For 13 films with (11-20) faces, the ionisation energy and electron affinity were calculated with HSE06@PBE using GPAW 26.7.0. The results are collected in the following table. The crystal structures used in these calculations had previously been relaxed with PBEsol.

```
crystal           crystal structure              film  ionisation energy (eV)  electron affinity (eV)
LaAgO2(11-20)                  R-3m             7.6 Å                    5.30                     1.4
GeSnTeS(11-20)                  R3m             6.2 Å                    4.72                     3.9
Cd2TeSe(11-20)                 P3m1             8.9 Å                    6.03                     3.8
Zn2SeS(11-20)                  P3m1             7.8 Å                    6.72                     3.2
La2SeO2(11-20)                P-3m1             8.1 Å                    4.71                     1.4
MgSiN2(11-20)                   R3m             9.2 Å                    5.62                     2.7
SnC(11-20)                 wurtzite  10.7 Å, H-capped                    5.00                     2.2
ZnCdTe2(11-20)                  R3m             6.6 Å                    5.67                     3.4
AlGa2AsP2(11-20)               P3m1             5.9 Å                    5.77                     4.8
Ca2NCl(11-20)                  R-3m            10.9 Å                    3.65                     1.4
Cs2HF(11-20)                   R-3m             6.5 Å                    3.86                     0.7
MgO(11-20)                 wurtzite             8.3 Å                    6.96                     2.3
KBrF6(11-20)                    R-3            11.3 Å                    9.40                     4.4
```

A larger electron affinity mostly goes together with a higher ionisation energy in this table. The tendency does not hold for GeSnTeS(11-20) and MgO(11-20): with 3.9 eV the electron affinity of GeSnTeS(11-20) is larger than the 2.3 eV of MgO(11-20), while the ionisation energy of GeSnTeS(11-20), 4.72 eV, is lower than that of MgO(11-20), 6.96 eV. The highest ionisation energy in the table belongs to KBrF6(11-20) (9.40 eV), the lowest to Ca2NCl(11-20) (3.65 eV).